Computed values for crystals of space group Pmm2: volume per atom, density and density of states near the Fermi level

For 9 crystals of space group Pmm2 we have calculated the volume per atom, density and density of states near the Fermi level with PBEsol, using VASP 6.6.1, and the results are collected in the following table. The mean atomic mass in the table is not a result of the calculations. It follows directly from the formula.

| crystal | volume per atom (Å³) | density (g/cm³) | mean atomic mass (u) | DOS within 0.2 eV of the Fermi level (states/eV per atom) |
|---|---|---|---|---|
| Ti2CN | 10.019 | 5.045 | 30.44 | 0.8 |
| MgInB2C2 | 11.626 | 4.399 | 30.79 | 0.2 |
| ZrV2MoSi4 | 14.492 | 5.749 | 50.17 | 0.7 |
| Fe2CoNi | 10.728 | 8.874 | 57.33 | 0.9 |
| Nb2VWC4 | 10.505 | 9.260 | 58.58 | 0.7 |
| InBSbP | 21.180 | 5.456 | 69.59 | 0.4 |
| Al4NiIrRu2 | 12.907 | 9.021 | 70.12 | 0.2 |
| TaVNi6 | 11.355 | 10.676 | 73.01 | 0.8 |
| ZrHf2TaSi4 | 16.852 | 9.133 | 92.69 | 0.4 |

The highest density in the table belongs to TaVNi6 (10.676 g/cm³), the lowest to MgInB2C2 (4.399 g/cm³). The mean atomic mass tends to follow the density. Crystals whose density is higher mostly show a higher mean atomic mass, though not in every case. One departure from the rule is found in Fe2CoNi, whose density of 8.874 g/cm³ is higher than the 5.456 g/cm³ of InBSbP, while its mean atomic mass of 57.33 u is lower than the 69.59 u of InBSbP. Comparing InBSbP with Fe2CoNi, the lower density of InBSbP despite its heavier atoms follows entirely from its larger volume per atom, 21.180 Å³ against 10.728 Å³. Mean atomic mass divided by volume per atom gives the density, and here the denominator dominates. It is useful to split the table. The 3 crystals that contain nickel average 9.524 g/cm³ in density, while the others average 6.507 g/cm³. These calculations do not tell us whether every crystal listed can be made. Some of them have so far existed only on paper.